Computed formation energy and maximum atomic spin moment: crystals of space group Pmmm

We calculated the formation energy and maximum atomic spin moment for 10 crystals of space group Pmmm and collected the results in the table below. The method was PBEsol, and the program was Quantum ESPRESSO.

| crystal | formation energy (eV/atom) | max. spin moment of an atom (μB) |
|---|---|---|
| Ti2NbVO8 | -2.82 | 1.012 |
| MgFePb2O4 | -1.27 | 2.478 |
| Mn4AlGa3 | -0.17 | 2.383 |
| Fe3CoNi8 | -0.08 | 2.837 |
| CoNi8Pt3 | -0.07 | 1.896 |
| Mn2Ni4AuPd | -0.07 | 3.447 |
| FeCoPdRh | 0.02 | 2.980 |
| FeCo3 | 0.03 | 2.496 |
| MnFe4Pd2Pt | 0.04 | 2.905 |
| Fe2Ni3Au3 | 0.12 | 3.002 |

When we sorted the crystals by formation energy, the maximum atomic spin moment mostly rose along with it: where the formation energy was higher, the maximum atomic spin moment was usually larger too. Not all crystals followed this. Compared with Mn2Ni4AuPd, MnFe4Pd2Pt had a higher formation energy, 0.04 eV/atom against -0.07 eV/atom, and still a smaller maximum atomic spin moment, 2.905 μB against 3.447 μB. Looking down the maximum atomic spin moment column, we found the largest value for Mn2Ni4AuPd (3.447 μB) and the smallest for Ti2NbVO8 (1.012 μB).